## Table: effective electron mass and effective hole mass of crystals that contain sulfur

For 9 crystals that contain sulfur, the table lists effective electron mass and effective hole mass. These are calculated values, obtained with LDA in CP2K. The crystal structures themselves come from an earlier relaxation with r2SCAN. I worked out the mean atomic mass from each formula, so it isn't a product of the calculations.

| crystal | structure | electron mass (mₑ) | hole mass (mₑ) | mean atomic mass (u) |
|---|---|---|---|---|
| Ag10SbPS8 | Cm | 0.21 | 0.8 | 74 |
| Zn5Te2Se2S | Imm2 | 0.08 | 0.2 | 77 |
| Mn2SeSO8 | Amm2 | 1.27 | 1.2 | 29 |
| CdAg2SiS4 | I-42m | 0.16 | 0.9 | 61 |
| Mg5ZnTeSe3S2 | Pm | 0.17 | 0.5 | 51 |
| Zn5SeS4 | Imm2 | 0.14 | 0.3 | 53 |
| Mg3CdTeS3 | P3m1 | 0.18 | 0.4 | 51 |
| Zn5TeS4 | I-4m2 | 0.13 | 0.5 | 58 |
| Cd5Se2S3 | Cm | 0.06 | 0.2 | 82 |

The 4 crystals that contain zinc have a mean effective hole mass of 0.4 mₑ, compared with 0.7 mₑ for the rest. In most cases a larger effective electron mass goes with a larger effective hole mass, although there are exceptions. Mg3CdTeS3 has a larger effective electron mass than CdAg2SiS4 (0.18 mₑ against 0.16 mₑ), but its effective hole mass, 0.4 mₑ, is smaller than that of CdAg2SiS4, 0.9 mₑ.